The Young's modulus and minimum optical phonon frequency in this table come from PET-OMAD-S calculations in UPET 0.3.1 and cover 13 crystals of space group P3m1.

```
crystal       Young's modulus (GPa)  min. optical phonon at Γ (cm⁻¹)
ZnHg3Se4                         42                             17.4
Zn3BeSeS3                        95                             55.5
Mg4TeSe2S                        31                             26.0
Ti5NbAl2C4                      276                             72.2
Ga2InSb3                         59                             31.3
MgHg2SeS2                        38                             20.4
Zn3Hg3TeS5                       54                             20.6
Zn2HgTeSe2                       53                             25.8
ZnBe2Cd3Se5S                     60                             24.5
Ga3Bi2Sb                         50                             24.3
AlWPC                           120                            123.1
ZrTa3Nb4N8                      419                             56.4
BaSrAlGa3                        65                             61.0
```

Minimum optical phonon frequency ranges from 17.4 cm⁻¹ for ZnHg3Se4 up to 123.1 cm⁻¹ for AlWPC. Crystals with a higher Young's modulus mostly have a higher minimum optical phonon frequency as well, though not in every case. Zn3Hg3TeS5 does not fit the trend. Compared with Mg4TeSe2S, its Young's modulus is higher (54 GPa against 31 GPa), while its minimum optical phonon frequency is lower (20.6 cm⁻¹ against 26.0 cm⁻¹). Of the entries, 3 contain aluminium. Their mean minimum optical phonon frequency is 85.4 cm⁻¹, while the other crystals come to 30.2 cm⁻¹.